# Calculated density of states near the Fermi level and mean nearest-neighbour distance, crystals that contain rhodium

Below: density of states near the Fermi level and mean nearest-neighbour distance for 12 crystals that contain rhodium, as calculated with r2SCAN in VASP. Mean atomic mass was not a result of the runs. It was worked out from each formula.

| crystal | structure | mean atomic mass (u) | DOS within 0.2 eV of the Fermi level (states/eV per atom) | mean nearest-neighbour distance (Å) |
|---|---|---|---|---|
| Ta2Rh | I4/mcm | 154.94 | 0.707 | 2.66 |
| Rh7W | Fm-3m | 113.03 | 0.891 | 2.70 |
| TaNbRh6 | P4/mmm | 111.41 | 0.490 | 2.74 |
| Rh3Ru7 | P-6m2 | 101.62 | 0.977 | 2.64 |
| Rh2As | antifluorite | 93.58 | 0.344 | 2.47 |
| Zr2AlRh4Sb | R-3m | 92.85 | 0.382 | 2.65 |
| Al3NiRh2 | P-3m1 | 57.58 | 0.594 | 2.53 |
| Al4NiCuRhRu | Pmm2 | 54.27 | 0.430 | 2.53 |
| Al3Ni2Rh | P4/mmm | 50.21 | 0.361 | 2.50 |
| Al4CuRh | Cmmm | 45.73 | 0.363 | 2.52 |
| RhO2 | rutile | 44.97 | 0.619 | 1.95 |
| CaRhO3 | Cmcm | 38.20 | 0.272 | 2.06 |

TaNbRh6 came out with the largest mean nearest-neighbour distance (2.74 Å), while RhO2 had the smallest mean nearest-neighbour distance (1.95 Å). In most cases, a crystal with a higher mean atomic mass also showed a larger mean nearest-neighbour distance.

Against this tendency, the mean nearest-neighbour distance of Rh2As (2.47 Å) was smaller than that of Al4NiCuRhRu (2.53 Å), even though Rh2As had the higher mean atomic mass (93.58 u against 54.27 u). For Ta2Rh and TaNbRh6 the tendency did not hold either. The mean atomic mass was 154.94 u for Ta2Rh and 111.41 u for TaNbRh6, so the mean atomic mass of Ta2Rh was higher. The mean nearest-neighbour distance was 2.66 Å for Ta2Rh and 2.74 Å for TaNbRh6, so the mean nearest-neighbour distance of Ta2Rh was smaller. The mean nearest-neighbour distance of Al4CuRh (2.52 Å) differed clearly from that of RhO2 (1.95 Å), even though their mean atomic mass was nearly equal (45.73 u and 44.97 u).